Computed mean nearest-neighbour distances for crystals that contain molybdenum

The table lists the mean nearest-neighbour distances of 10 crystals that contain molybdenum, calculated with PBEsol in VASP. The mean atomic mass is not a result of the calculations but follows directly from the chemical formula.

| crystal | mean nearest-neighbour distance (Å) | mean atomic mass (u) |
|---|---|---|
| WMo3N4 (Pmm2) | 2.157 | 65.96 |
| W4Mo3N7 (P3m1) | 2.163 | 80.09 |
| TaW2Mo2C5 (P3m1) | 2.186 | 80.06 |
| Cr3MoO12 (P4mm) | 1.689 | 27.75 |
| Mo6SiGe (Pm-3) | 2.503 | 84.55 |
| WMoC2 (Pmc2_1) | 2.185 | 75.95 |
| RhWMo2O8 (Cmm2) | 1.945 | 50.55 |
| CrWMo2O12 (P4) | 1.762 | 38.73 |
| MoSeO (P2_13) | 2.234 | 63.64 |
| ZrMo2N3 (Immm) | 2.150 | 54.19 |

Mean nearest-neighbour distance and mean atomic mass are positively correlated in this set: crystals whose mean nearest-neighbour distance is larger mostly have a higher mean atomic mass. MoSeO and W4Mo3N7 run counter to this tendency. With 2.234 Å, MoSeO has a larger mean nearest-neighbour distance than W4Mo3N7 with 2.163 Å, but a lower mean atomic mass: 63.64 u compared with 80.09 u.

Although the mean nearest-neighbour distance of W4Mo3N7, 2.163 Å, is almost equal to that of ZrMo2N3, 2.150 Å, their mean atomic masses differ clearly, at 80.09 u and 54.19 u. With 2.503 Å, Mo6SiGe has the largest mean nearest-neighbour distance of all entries, whereas the mean nearest-neighbour distance of Cr3MoO12, 1.689 Å, is the smallest.